# Crystals that contain fluorine: band gap, mean nearest-neighbour distance and density

The following table collects the band gap, mean nearest-neighbour distance and density for 6 crystals that contain fluorine. Every entry comes from a calculation with LDA in SIESTA 5.4.2.

<table>
<tr><th>crystal</th><th>structure</th><th>band gap (eV)</th><th>mean nearest-neighbour distance (Å)</th><th>density (g/cm³)</th></tr>
<tr><td>NaMgF3</td><td>Pnma</td><td>7.029</td><td>2.018</td><td>3.23</td></tr>
<tr><td>Cd2HgF6</td><td>C2/c</td><td>2.081</td><td>2.303</td><td>7.76</td></tr>
<tr><td>KYF4</td><td>R-3m</td><td>7.257</td><td>2.258</td><td>3.82</td></tr>
<tr><td>Ti2Pb2P3F3</td><td>Pmmm</td><td>0.000</td><td>2.312</td><td>6.47</td></tr>
<tr><td>Ba2YTaF12</td><td>C222</td><td>4.694</td><td>2.115</td><td>5.52</td></tr>
<tr><td>MgF2</td><td>fluorite</td><td>6.332</td><td>2.114</td><td>3.56</td></tr>
</table>

Of all the crystals listed, Ti2Pb2P3F3 has the largest mean nearest-neighbour distance, 2.312 Å, while NaMgF3 has the smallest, 2.018 Å. As a rule, mean nearest-neighbour distance and density move together in this table. A larger mean nearest-neighbour distance tends to come with a higher density, though not in every case. An exception appears with KYF4 and Ba2YTaF12. Although KYF4 has the larger mean nearest-neighbour distance (2.258 Å against 2.115 Å), its density of 3.82 g/cm³ is lower than the 5.52 g/cm³ of Ba2YTaF12. Ba2YTaF12 and MgF2 have almost equal mean nearest-neighbour distance, 2.115 Å and 2.114 Å. Their density, however, is quite different, 5.52 g/cm³ for Ba2YTaF12 and 3.56 g/cm³ for MgF2.